In this exercise we look at 11 crystals of two elements. Their refractive index at 589 nm with excitons and exciton binding energy were calculated with G0W0+BSE, using VASP 6.6.1, and are listed in the table. The crystal structures were relaxed beforehand with r2SCAN+rVV10, a different method from the one used for these values.

```
crystal           refractive index at 589 nm, with excitons  binding energy of the lowest direct exciton (eV)
Se2C (Pnma)                                             2.1                                             1.435
CO2 (rutile)                                            1.5                                             4.693
CO2 (Pa-3)                                              1.5                                             4.388
Se2C (rutile)                                           2.1                                             1.467
CO2 (Cmce)                                              1.5                                             4.803
CS2 (rutile)                                            1.9                                             2.198
Se2C (Pa-3)                                             2.1                                             1.768
GeH4 (C2/c)                                             2.2                                             0.581
Se2C (Pna2_1)                                           2.1                                             1.581
CO2 (P4_2/mnm)                                          1.5                                             4.692
BN (zinc blende)                                        2.2                                             0.370
```

- At the top of the range of exciton binding energy is CO2 (Cmce) with 4.803 eV. At the bottom is BN with 0.370 eV.
- In most cases, a crystal with a higher refractive index at 589 nm with excitons has a smaller exciton binding energy.
- Averaged over the 4 crystals that contain oxygen, the exciton binding energy is 4.644 eV, compared with 1.343 eV for the rest.